### Computed density of states near the Fermi level and maximum shift of a host atom of point defects in crystals that contain ruthenium

For 9 point defects in crystals that contain ruthenium, the table gives the density of states near the Fermi level and maximum shift of a host atom. The values come from calculations with PBE, carried out in VASP 6.6.1.

```
crystal     crystal structure                                               defect  DOS within 0.4 eV of the Fermi level (states/eV per atom)  max. shift of a host atom (Å)
Ru                        hcp                         Ru vacancy, cell of 35 atoms                                                      0.888                          0.025
YRuBi            half-Heusler                          Y vacancy, cell of 23 atoms                                                      1.040                          0.079
Ti2TaNbRu4             P4/mmm                         Nb vacancy, cell of 31 atoms                                                      0.515                          0.096
MnBe4Ru                P6_3mc                         Ru vacancy, cell of 35 atoms                                                      0.385                          0.130
PdRuSi4                  R-3m          Si vacancy (10-fold site), cell of 23 atoms                                                      0.443                          0.174
TiRuO4                P-42_1m  O vacancy (next to 2 Ru and 1 Ti), cell of 23 atoms                                                      0.511                          0.303
CaRuN2                    R3m                         Ca vacancy, cell of 27 atoms                                                      0.570                          0.344
LaRu3C2                P6/mmm                     O interstitial, cell of 37 atoms                                                      0.384                          0.693
LiGa4Ru                P4/mmm                         Ga vacancy, cell of 23 atoms                                                      0.373                          1.302
```

The density of states near the Fermi level and the maximum shift of a host atom broadly run in opposite directions. One exception is the Ca vacancy in CaRuN2. Its density of states near the Fermi level of 0.570 states/eV per atom exceeds the 0.385 states/eV per atom of the Ru vacancy in MnBe4Ru, but its maximum shift of a host atom (0.344 Å) is larger than that of the Ru vacancy in MnBe4Ru (0.130 Å). The density of states near the Fermi level hardly separates the Ru vacancy in MnBe4Ru (0.385 states/eV per atom) from the O interstitial in LaRu3C2 (0.384 states/eV per atom). The maximum shift of a host atom does, with 0.130 Å against 0.693 Å. Among these crystals, the Ga vacancy in LiGa4Ru reaches the largest maximum shift of a host atom. The crystal with the smallest maximum shift of a host atom is the Ru vacancy in Ru.